Crystals of four elements compared by mean nearest-neighbour distance and effective hole mass

We calculated the mean nearest-neighbour distance and effective hole mass of 14 crystals of four elements with r2SCAN+D3(BJ) in VASP, and the results are listed below.

| crystal | structure | mean nearest-neighbour distance (Å) | hole mass (mₑ) |
|---|---|---|---|
| WMoSe2S2 | P-3m1 | 2.4473 | 1.10 |
| W3MoTe2Se6 | Pm | 2.5592 | 1.00 |
| LaCuSeO | P4/nmm | 2.4305 | 0.66 |
| Hf2Sn2SeS7 | P3m1 | 2.5644 | 0.55 |
| InB4As2N3 | Cm | 1.6142 | 0.53 |
| AlB4As2N3 | Cm | 1.5893 | 0.48 |
| Mg2In2Te2Se3 | P-3m1 | 2.6524 | 0.36 |
| Bi2Sb4Te3Se6 | C2/m | 2.8662 | 0.31 |
| BiSbTeSe2 | P2/m | 2.8820 | 0.31 |
| NaSrIn3P4 | P-43m | 2.6412 | 0.30 |
| Al4GaSb2As3 | I-4m2 | 2.5154 | 0.23 |
| GaInTeSe | R3m | 2.6321 | 0.23 |
| Bi2Sb2Te5Se | R3m | 3.0222 | 0.17 |
| BiSbTe2Se | C2/m | 2.9746 | 0.14 |

A larger mean nearest-neighbour distance mostly goes with a smaller effective hole mass in this table, although the trend is not strict. Not every crystal fits, though. Mg2In2Te2Se3 has a larger mean nearest-neighbour distance than Al4GaSb2As3 (2.6524 Å against 2.5154 Å), yet a larger effective hole mass (0.36 mₑ against 0.23 mₑ). The mean nearest-neighbour distance of W3MoTe2Se6, 2.5592 Å, is very close to that of Al4GaSb2As3, 2.5154 Å. Their effective hole mass is not: 1.00 mₑ for W3MoTe2Se6 and 0.23 mₑ for Al4GaSb2As3.

Keep in mind that these calculations say nothing about whether every crystal here can be made, and some are known only on paper.